### Ionisation energy, minimum direct gap and electron affinity for films that contain titanium

7 films that contain titanium are listed below with their ionisation energy, minimum direct gap and electron affinity. All values were calculated with PBEsol in GPAW. All structures had been relaxed with PBE prior to the calculations.

```
crystal	crystal structure	film	ionisation energy (eV)	minimum direct gap (eV)	electron affinity (eV)
TiGeO4(010)	Cmmm	16.3 Å	7.7	0.9	6.79
TiO2(100)	P4_2/mnm	13.9 Å	7.6	2.2	5.42
Rb2TiCl6(111)	Fm-3m	17.7 Å	6.7	2.2	4.52
ZrHfTi2O8(100)	I-4m2	10.2 Å	7.2	2.9	4.32
TiSnPb2O6(100)	I4/m	8.5 Å	5.8	1.8	4.23
MgTi2O5(001)	Cmcm	10.1 Å	6.2	2.6	3.95
Ba2TiO4(001)	I4/mmm	13.5 Å	3.3	1.9	1.47
```

Where the ionisation energy is higher, the electron affinity is usually larger too. ZrHfTi2O8(100) has a higher ionisation energy than Rb2TiCl6(111) (7.2 eV against 6.7 eV). Its electron affinity is nevertheless smaller: 4.32 eV against 4.52 eV.